The net spin moments per atom of crystals that contain vanadium

Listed below are 14 crystals that contain vanadium together with their net spin moments per atom, as calculated with r2SCAN using VASP. The structures were taken from an earlier relaxation with PBE+U. The mean atomic mass in the table is not a calculated result but follows directly from the chemical formula.

| crystal | net moment per atom (μB) | mean atomic mass (u) |
|---|---|---|
| CsVF5 (Pmc2_1) | 0.000 | 39.8 |
| NbVPbO6 (R3) | 0.000 | 49.7 |
| Rb2VCuO4 (Cmc2_1) | 0.000 | 43.7 |
| Cs2VAgO4 (Cmc2_1) | 0.000 | 61.1 |
| Cs6VSiF14 (Cmmm) | 0.046 | 51.9 |
| Ba3Ti4V2O15 (C2) | 0.083 | 39.4 |
| Ba2ZrVO6 (I4/mmm) | 0.100 | 51.3 |
| Sr2Ca2V3O10 (I4/mmm) | 0.176 | 33.4 |
| Li4TiV3O8 (P-1) | 0.177 | 22.3 |
| RbV2CrO7 (P2/c) | 0.273 | 31.9 |
| BaVCr2O7 (Pmmn) | 0.273 | 36.8 |
| VFeBO4 (Pnma) | 0.286 | 25.9 |
| Ti2V6AgO13 (P1) | 0.409 | 32.6 |
| V3AgF10 (Fdd2) | 0.429 | 32.2 |

Splitting the table by whether the crystals contain caesium gives a mean net spin moment per atom of 0.015 μB for those 3 and 0.201 μB for the rest. The net spin moment per atom and the mean atomic mass tend to move in opposite directions: where the net spin moment per atom is larger, the mean atomic mass is mostly lower. Ti2V6AgO13 and Li4TiV3O8 run against this tendency. Ti2V6AgO13 has the larger net spin moment per atom of the two (0.409 μB and 0.177 μB), while its mean atomic mass is higher (32.6 u and 22.3 u). The trend also fails for Ba2ZrVO6 relative to CsVF5. Although the net spin moment per atom of Ba2ZrVO6, at 0.100 μB, is larger than the 0.000 μB of CsVF5, the mean atomic mass of Ba2ZrVO6 is higher, with 51.3 u compared with 39.8 u.

Calculations of this kind do not show whether all of these crystals can be made, and some of them exist only on paper.